Scope: 10 crystals that contain arsenic. Quantities: maximum zone-centre phonon frequency without LO shift, minimum optical phonon frequency and volume per atom. Method: r2SCAN, run in the unnamed plane-wave code.

| crystal | structure | max. phonon at Γ, no LO shift (cm⁻¹) | min. optical phonon at Γ (cm⁻¹) | volume per atom (Å³) |
|---|---|---|---|---|
| BaZn2As2 | I4/mmm | 214.3 | 63 | 23.1 |
| In7Sb3As4 | R3m | 215.4 | 22 | 31.3 |
| Cu6PtAs | Fm-3m | 237.9 | 87 | 12.7 |
| AlIn3As4 | P-43m | 328.0 | 54 | 26.9 |
| Ga3AsP2 | P-4m2 | 380.5 | 63 | 21.0 |
| Ga5AsP4 | Imm2 | 386.1 | 78 | 20.7 |
| AlGa3As2P2 | Cm | 432.4 | 71 | 21.5 |
| Al4SbAs2P | R3m | 439.2 | 53 | 23.8 |
| AlGa2As2N | P3m1 | 570.5 | 59 | 18.4 |
| GaB2SbAs2 | P3m1 | 658.5 | 70 | 18.1 |

The extremes of volume per atom are 31.3 Å³ for In7Sb3As4 and 12.7 Å³ for Cu6PtAs. Sorting by minimum optical phonon frequency shows a tendency: a higher minimum optical phonon frequency is usually paired with a smaller volume per atom. AlGa3As2P2 departs from the tendency relative to AlGa2As2N: a higher minimum optical phonon frequency (71 cm⁻¹ against 59 cm⁻¹) with a larger volume per atom (21.5 Å³ against 18.4 Å³).